# Elastic constant C11 and shear modulus for a set of crystals of two elements

Calculations with r2SCAN+SOC in the unnamed code provided the elastic constant C11 and shear modulus of 14 crystals of two elements, which are summarized in the table below.

```json
[
  {"crystal": "GeO2", "structure": "P4_12_12", "C11 (GPa)": 49, "shear modulus (GPa)": 26},
  {"crystal": "NaBi", "structure": "P4/mmm", "C11 (GPa)": 51, "shear modulus (GPa)": 12},
  {"crystal": "LaIn3", "structure": "Cu3Au type", "C11 (GPa)": 93, "shear modulus (GPa)": 31},
  {"crystal": "LuIn3", "structure": "Cu3Au type", "C11 (GPa)": 99, "shear modulus (GPa)": 27},
  {"crystal": "SnS", "structure": "rock salt", "C11 (GPa)": 144, "shear modulus (GPa)": 33},
  {"crystal": "LaPd3", "structure": "Cu3Au type", "C11 (GPa)": 179, "shear modulus (GPa)": 48},
  {"crystal": "ZrZn2", "structure": "cubic Laves", "C11 (GPa)": 194, "shear modulus (GPa)": 60},
  {"crystal": "NbZn2", "structure": "cubic Laves", "C11 (GPa)": 293, "shear modulus (GPa)": 97},
  {"crystal": "TaZn2", "structure": "cubic Laves", "C11 (GPa)": 317, "shear modulus (GPa)": 107},
  {"crystal": "ZrIr3", "structure": "Cu3Au type", "C11 (GPa)": 436, "shear modulus (GPa)": 162},
  {"crystal": "RuSi", "structure": "CsCl type", "C11 (GPa)": 555, "shear modulus (GPa)": 124},
  {"crystal": "TcO3", "structure": "ReO3 type", "C11 (GPa)": 586, "shear modulus (GPa)": 126},
  {"crystal": "MoO3", "structure": "ReO3 type", "C11 (GPa)": 588, "shear modulus (GPa)": 123},
  {"crystal": "WO3", "structure": "ReO3 type", "C11 (GPa)": 668, "shear modulus (GPa)": 138}
]
```

Of all entries, NaBi shows the lowest shear modulus, 12 GPa, and ZrIr3 the highest, 162 GPa. There is a general tendency for the elastic constant C11 to be higher in crystals whose shear modulus is higher. Not every pair follows the rule. For ZrIr3 the shear modulus is 162 GPa and for MoO3 it is 123 GPa, yet the elastic constant C11 of ZrIr3 (436 GPa) is lower than that of MoO3 (588 GPa).